This table lists the band gaps of 7 crystals that contain titanium. The values were calculated with B3LYP in VASP 6.6.1. The atomic positions and cells were relaxed with PBE beforehand. The calculations did not produce the mean atomic mass. It was worked out from the formula.

```json
[
  {"crystal": "HfTiPb2Se6", "structure": "Pmm2", "band gap (eV)": 1.510, "mean atomic mass (u)": 111.46},
  {"crystal": "HfTiPb2S6", "structure": "Pmm2", "band gap (eV)": 1.973, "mean atomic mass (u)": 83.31},
  {"crystal": "ZrTi2Pb3O9", "structure": "P4mm", "band gap (eV)": 3.425, "mean atomic mass (u)": 63.50},
  {"crystal": "TiSnPb2O6", "structure": "Pmm2", "band gap (eV)": 3.482, "mean atomic mass (u)": 67.70},
  {"crystal": "HfTiPb2O6", "structure": "Pmm2", "band gap (eV)": 3.967, "mean atomic mass (u)": 73.68},
  {"crystal": "Ba2HfTiO6", "structure": "Fm-3m", "band gap (eV)": 4.150, "mean atomic mass (u)": 59.70},
  {"crystal": "BaSrHfTiO6", "structure": "Pmm2", "band gap (eV)": 4.344, "mean atomic mass (u)": 54.73}
]
```

Among these crystals, the band gap is largest for BaSrHfTiO6, with 4.344 eV. It is smallest for HfTiPb2Se6, with 1.510 eV. The columns for band gap and mean atomic mass show a trend. The mean atomic mass mostly decreases as the band gap increases. Comparing HfTiPb2O6 and ZrTi2Pb3O9 shows an exception. The band gap is larger for HfTiPb2O6 (3.967 eV) than for ZrTi2Pb3O9 (3.425 eV). The mean atomic mass, however, is higher for HfTiPb2O6 (73.68 u) than for ZrTi2Pb3O9 (63.50 u). The series HfTiPb2O6 3.967 eV, HfTiPb2S6 1.973 eV, HfTiPb2Se6 1.510 eV follows one group of the periodic table downward. The band gap becomes smaller at every step.